## Density, formation energy and lattice parameter a for a set of crystals of space group Fm-3m that contain iridium

The table lists the density, formation energy and lattice parameter a of 6 crystals of space group Fm-3m that contain iridium, calculated with r2SCAN in GPAW.

```
crystal  density (g/cm³)  formation energy (eV/atom)  a (Å)
HfVIr6            19.627                       −0.66  7.764
Ir7W              22.093                       −0.14  7.718
HfNbIr6           19.605                       −0.77  7.844
HfTaIr6           20.814                       −0.80  7.845
HfTiIr6           19.287                       −0.79  7.803
HfFeIr6           19.597                       −0.39  7.777
```

For most crystals in the table, a higher formation energy corresponds to a smaller lattice parameter a. The trend is broken by HfNbIr6 and HfTiIr6. With −0.77 eV/atom, HfNbIr6 has a higher formation energy than HfTiIr6 with −0.79 eV/atom, but the lattice parameter a of HfNbIr6 (7.844 Å) is larger than that of HfTiIr6 (7.803 Å). The lattice parameter a increases steadily along HfVIr6 7.764 Å, HfNbIr6 7.844 Å, HfTaIr6 7.845 Å, in which a single element is replaced by the heavier members of its group.